Computed band gap and effective hole mass for a set of crystals that contain oxygen

The following table reports calculated band gap and effective hole mass for 10 crystals that contain oxygen, obtained with r2SCAN in VASP 6.6.1. The geometries underlying these results were relaxed with PBEsol in a preceding step. Unlike the other columns, the mean atomic mass does not result from the calculations and is obtained from the formula alone.

| crystal | band gap (eV) | hole mass (mₑ) | mean atomic mass (u) |
|---|---|---|---|
| SiO2 (Fddd) | 6.31 | 2.4 | 20 |
| Al2GaInO6 (P-3m1) | 3.36 | 1.5 | 33 |
| Ti2GeSnO6 (Fm-3m) | 1.53 | 0.4 | 38 |
| Sc2SeO2 (I4/mmm) | 1.58 | 0.5 | 40 |
| YGa2InO6 (R3) | 3.07 | 1.9 | 44 |
| HfSiO4 (I4_1/amd) | 6.06 | 2.4 | 45 |
| Sr3HfTi2O9 (P4/mmm) | 2.24 | 1.4 | 45 |
| Al4GaBi3O12 (R3) | 3.04 | 2.7 | 50 |
| ScNbPb2O6 (Amm2) | 3.01 | 0.6 | 65 |
| SrHf2PbO6 (Amm2) | 3.94 | 0.7 | 75 |

In general, the effective hole mass increases with the band gap, so that a larger band gap mostly goes along with a larger effective hole mass. This trend is not without exceptions. SrHf2PbO6 has a larger band gap than Al4GaBi3O12 (3.94 eV against 3.04 eV), yet its effective hole mass is smaller (0.7 mₑ against 2.7 mₑ).